### Computed density of states near the Fermi level and substitution energy of selected gallium-doped crystals

For 15 gallium-doped crystals, the density of states near the Fermi level and substitution energy were calculated with HSE06 using the unnamed plane-wave code, and the results are given below.

| crystal | crystal structure | defect | DOS within 0.4 eV of the Fermi level (states/eV per atom) | substitution energy (eV) |
|---|---|---|---|---|
| InPt7 | Fm-3m | Ga-doped, cell of 64 atoms | 0.92 | -0.3 |
| Ti3In | P6_3/mmc | Ga-doped, cell of 24 atoms | 0.65 | -0.6 |
| AlPt3 | Cu3Au type | Ga-doped, cell of 32 atoms | 0.49 | 1.0 |
| Ti3AlC | Pm-3m | Ga-doped, cell of 40 atoms | 0.45 | -0.2 |
| Y5Si3 | P6_3/mcm | Ga-doped, cell of 32 atoms | 0.43 | 0.5 |
| InRh | CsCl type | Ga-doped, cell of 32 atoms | 0.40 | -0.2 |
| TaSn2 | I4/mcm | Ga-doped, cell of 24 atoms | 0.39 | -0.1 |
| In2Pt | antifluorite | Ga-doped, cell of 24 atoms | 0.37 | 0.1 |
| Hf5Si3 | P6_3/mcm | Ga-doped, cell of 32 atoms | 0.35 | 0.7 |
| YSi2 | I4_1/amd | Ga-doped, cell of 54 atoms | 0.35 | -0.4 |
| MnAl12 | Im-3 | Ga-doped, cell of 26 atoms | 0.23 | 0.1 |
| Pt2Si3 | P6_3/mmc | Ga-doped, cell of 40 atoms | 0.23 | -0.6 |
| Pd2Si | P-62m | Ga-doped, cell of 27 atoms | 0.20 | 0.0 |
| SrCuO2 | P4/mmm | Ga-doped, cell of 32 atoms | 0.13 | -2.3 |
| YB4 | P4/mbm | Ga-doped, cell of 40 atoms | 0.10 | 5.1 |

In this table, the density of states near the Fermi level and the substitution energy show no clear relation. The substitution energy ranges from -2.3 eV for Ga-doped SrCuO2 to 5.1 eV for Ga-doped YB4. Taking the 3 crystals that contain yttrium separately, their mean substitution energy is 1.7 eV, compared with -0.2 eV for the remaining crystals. All defects are neutral. Their energies refer to atoms exchanged with the pure elements.